This entry gives the calculated distance to the site's neighbours and change in volume per atom for 10 indium-doped crystals, obtained with PET-OMat-S in UPET.

\begin{tabular}{lrrrr}
\hline
crystal & crystal structure & defect & mean distance to neighbours (Å) & change in volume (\%) \\
\hline
SiGeO4 & C222\_1 & In-doped, cell of 24 atoms & 2.04 & 6.2 \\
Zn6TeS5 & Cm & In-doped, cell of 24 atoms & 2.62 & 3.3 \\
Si4GeC3 & P-43m & In-doped, cell of 32 atoms & 2.31 & 2.6 \\
MgZnCdO3 & Cm & In-doped, cell of 36 atoms & 2.10 & 2.0 \\
Si3Ge4Sn & I2\_12\_12\_1 & In-doped, cell of 32 atoms & 2.61 & 1.9 \\
Ga5As4P & Cm & In-doped, cell of 30 atoms & 2.63 & 1.5 \\
ScF3 & ReO3 type & In-doped, cell of 32 atoms & 2.08 & 1.2 \\
HfSiC2 & R3m & In-doped, +2.25\% biaxial strain in the (0001) plane, cell of 28 atoms & 2.34 & 0.9 \\
TaC & rock salt & In-doped, cell of 54 atoms & 2.30 & 0.8 \\
MgZn2Cd3S6 & P3m1 & In-doped, cell of 36 atoms & 2.51 & 0.0 \\
\hline
\end{tabular}

No clear pattern connects the distances to the site's neighbours in this table with the changes in volume per atom. Among the crystals that contain germanium, 3 in number, the change in volume per atom averages 3.6 %. Among the rest it averages 1.4 %.